Calculated defect formation energy, density of states near the Fermi level and outward shift of the neighbours of hafnium vacancies

Below are the defect formation energy, density of states near the Fermi level and outward shift of the neighbours of 7 hafnium vacancies. These were computed, not measured. We used PBE as run in VASP 6.6.1.

```
crystal    crystal structure                                                                 defect  defect formation energy (eV)  DOS within 0.4 eV of the Fermi level (states/eV per atom)  mean outward shift of neighbours (Å)
Hf2Ta3C5                R-3m                                           Hf vacancy, cell of 29 atoms                          7.38                                                       0.29                                 0.090
HfCo2Si2              I4/mmm  Hf vacancy, −1.5% biaxial strain in the (001) plane, cell of 24 atoms                          3.76                                                       0.54                                -0.003
Hf10CuSn7              P-31m                            Hf vacancy (14-fold site), cell of 35 atoms                          2.00                                                       0.61                                -0.018
Hf4C3N                 Pm-3m                     Hf vacancy (next to 4 C and 2 N), cell of 31 atoms                          6.58                                                       0.18                                 0.102
HfTaAlC                P-3m1                                           Hf vacancy, cell of 31 atoms                          5.54                                                       0.46                                 0.081
Hf6AlSiC4              P-6m2                             Hf vacancy (site 1 of 3), cell of 35 atoms                          5.25                                                       0.28                                 0.151
Hf2CuSb3               P-4m2                                           Hf vacancy, cell of 23 atoms                          2.33                                                       0.55                                -0.018
```

Among the crystals that contain carbon, 4 in all, the outward shift of the neighbours averaged 0.106 Å. The remaining crystals averaged -0.013 Å. We saw a tendency in the table. Where the outward shift of the neighbours was larger, the density of states near the Fermi level was mostly lower. An exception appeared with the Hf vacancy in Hf6AlSiC4. Its outward shift of the neighbours of 0.151 Å exceeded the 0.102 Å of the Hf vacancy in Hf4C3N. Its density of states near the Fermi level of 0.28 states/eV per atom was nonetheless higher than that of the Hf vacancy in Hf4C3N, which was 0.18 states/eV per atom.

The defects carried no charge. Their energies assumed atoms were exchanged with the pure elements.